**Longitudinal speed of sound, volume per atom and density for a set of crystals of space group I-42d that contain arsenic**

The longitudinal speed of sound, volume per atom and density of 11 crystals of space group I-42d that contain arsenic are listed below. They were computed with GPAW, using r2SCAN.

| crystal | longitudinal speed of sound (km/s) | volume per atom (Å³) | density (g/cm³) |
|---|---|---|---|
| BeSiAs2 | 6.4 | 19.022 | 4.080 |
| BeGeAs2 | 5.7 | 19.835 | 4.845 |
| ZnSiAs2 | 5.5 | 21.452 | 4.708 |
| ZnGeAs2 | 5.0 | 22.474 | 5.317 |
| GaAlAs2 | 5.5 | 22.928 | 4.464 |
| MgSiAs2 | 5.5 | 23.458 | 3.579 |
| MgGeAs2 | 4.9 | 24.677 | 4.152 |
| ZnSnAs2 | 4.5 | 25.168 | 5.508 |
| CdGeAs2 | 4.3 | 25.206 | 5.516 |
| GaInAs2 | 4.6 | 25.468 | 5.451 |
| CdSnAs2 | 4.0 | 28.295 | 5.589 |

Crystals with a higher longitudinal speed of sound mostly have a smaller volume per atom. There are exceptions. MgSiAs2 does not fit the pattern when set beside ZnGeAs2. Its longitudinal speed of sound is higher (5.5 km/s against 5.0 km/s). Its volume per atom is larger (23.458 Å³ against 22.474 Å³). The longitudinal speed of sound ranges from 4.0 km/s for CdSnAs2 to 6.4 km/s for BeSiAs2.